The values in the table are not measured but calculated: mean nearest-neighbour distance, surface energy and work function for 11 films with (010) faces, obtained with PBEsol in the unnamed code.

```
crystal	crystal structure	film	mean nearest-neighbour distance (Å)	surface energy (J/m²)	work function (eV)
W3Mo2(010)	Fmmm	8.9 Å	2.6613	3.39	4.850
CoPtSi2(010)	Pmc2_1	17.7 Å	2.2813	2.35	4.788
NiPtSi2(010)	Pmc2_1	17.4 Å	2.3148	2.33	4.763
WMo(010)	Pmm2	11.1 Å	2.6588	3.36	4.717
TaNb(010)	Cmmm	4.6 Å	2.6884	2.47	4.613
ZrTa(010)	Cmmm	7.2 Å	2.8440	1.83	4.349
AuPdSn8(010)	C222	11.5 Å	2.7701	0.46	4.091
TiSiGe(010)	Fdd2	10.8 Å	2.5635	1.96	3.963
Y2Mn2AlSb(010)	Amm2	3.9 Å	2.6912	1.40	3.540
Hf2Ta3C5(010)	Immm	4.5 Å	2.1800	2.07	3.260
Ba6NO3F2(010)	C2/m	11.7 Å	2.5748	0.40	2.135
```

The work function ranges from 2.135 eV for Ba6NO3F2(010) up to 4.850 eV for W3Mo2(010). If we order the crystals by work function, the surface energy mostly increases along the list as well. Not every pair follows this. Although AuPdSn8(010) has a larger work function than Hf2Ta3C5(010) (4.091 eV against 3.260 eV), its surface energy is lower (0.46 J/m² against 2.07 J/m²).